The table lists change in volume per atom and distance to the site's neighbours for 12 point defects in crystals that contain sulfur, calculated with rVV10 in the unnamed plane-wave code.

| crystal | crystal structure | defect | change in volume (%) | mean distance to neighbours (Å) |
|---|---|---|---|---|
| GaTlSeS | P-6m2 | 25% Pb | 5.527 | 2.812 |
| TiS2 | CdI2 type | 12.5% Br | 3.858 | 2.683 |
| ReW3SeS7 | P3m1 | Te-doped, cell of 36 atoms | 2.040 | 2.756 |
| SiS2 | CdI2 type | 4.17% Nb | 1.070 | 2.480 |
| SiSnS4 | P-4m2 | As-doped, cell of 24 atoms | 1.048 | 2.424 |
| PtS2 | CdI2 type | 5.56% Sb | 0.386 | 2.662 |
| W2Mo2TeS7 | P3m1 | As-doped, cell of 36 atoms | 0.341 | 2.582 |
| NbS2 | P6_3/mmc | 25% P | −0.299 | 2.388 |
| NbS3 | P-1 | 12.5% Zr | −0.341 | 2.655 |
| NbSbS4 | P-6m2 | 11.1% Ge | −1.127 | 2.530 |
| VPt3S8 | P-3m1 | Rh-doped, cell of 36 atoms | −1.625 | 2.397 |
| Mo2Te3S | Cm | 16.7% P | −5.218 | 2.440 |

Broadly, a crystal with a larger distance to the site's neighbours also has a larger change in volume per atom. This does not hold for NbS3 with 12.5% Zr and As-doped SiSnS4. Although NbS3 with 12.5% Zr has the larger distance to the site's neighbours (2.655 Å against 2.424 Å), its change in volume per atom of −0.341 % is smaller than the 1.048 % of As-doped SiSnS4. The distance to the site's neighbours of As-doped SiSnS4 (2.424 Å) is close to that of Mo2Te3S with 16.7% P (2.440 Å), while the changes in volume per atom differ clearly (1.048 % and −5.218 %).